The layer spacing, energy above the bulk and mean nearest-neighbour distance of sheets that contain selenium from calculation

I ran PET-MAD-S 1.6+D3(BJ) calculations in UPET 0.3.1 for 9 sheets that contain selenium, and the table gives their layer spacing, energy above the bulk and mean nearest-neighbour distance.

```
crystal         form  layer spacing (Å)  energy above the bulk (J/m²)  mean nearest-neighbour distance (Å)
ZnPbTeSe    4 layers             8.1415                         0.284                                2.681
Sn3Se5S     2 layers             6.1514                         0.308                                2.655
ZrSeS       2 layers             5.9481                         0.356                                2.608
Mo2TeSe3    2 layers             6.7288                         0.451                                2.555
Al2TeSe     2 layers             8.4616                         0.251                                2.545
GeSnSe2S2   3 layers             5.9935                         0.370                                2.518
WSeS        5 layers             6.3838                         0.485                                2.450
TiPt2Se4S2  2 layers             5.7627                         0.466                                2.441
W2SeS3      3 layers             6.2393                         0.556                                2.423
```

In this set, W2SeS3 has the highest energy above the bulk and Al2TeSe the lowest energy above the bulk, with values of 0.556 J/m² and 0.251 J/m². The energy above the bulk and the mean nearest-neighbour distance tend to move in opposite directions in this set. Sn3Se5S does not follow this: its energy above the bulk is higher than that of Al2TeSe (0.308 J/m² against 0.251 J/m²), yet its mean nearest-neighbour distance is larger (2.655 Å against 2.545 Å). Averaged over the 6 crystals that contain sulfur, the energy above the bulk is 0.423 J/m². For the rest it is 0.329 J/m².